Tabulated density and volume per atom for crystals that contain bismuth

Each of the 9 crystals that contain bismuth in the table has been treated with WC in SIESTA, and the density and volume per atom given there are the results of these calculations.

```
crystal	structure	density (g/cm³)	volume per atom (Å³)
K2ZnCdBi2	P-6m2	5.4	34.2
GeBiSbTe4	I-4m2	6.7	32.2
CaMn2Bi2	P-3m1	6.9	27.3
Na2Sn5Bi	I4/mmm	6.5	26.9
PtBi2	Pa-3	13.1	26.0
LiGa3Tl3Bi	P4mm	9.0	24.0
CuHg2Bi	Heusler	13.1	21.3
Co3Bi2S2	C2/m	8.9	17.5
BiAsO4	I4_1/a	7.5	12.9
```

Where the density is higher, the volume per atom is usually smaller. The tendency is not without exceptions. Thus PtBi2 has a higher density than BiAsO4 (13.1 g/cm³ against 7.5 g/cm³), yet its volume per atom is larger: 26.0 Å³ compared with 12.9 Å³. In PtBi2 the atoms are heavier on average than in BiAsO4, at 204.3 u compared with 58.0 u. That alone explains why PtBi2 is the denser crystal, even with its larger volume per atom, since density is mean atomic mass divided by volume per atom.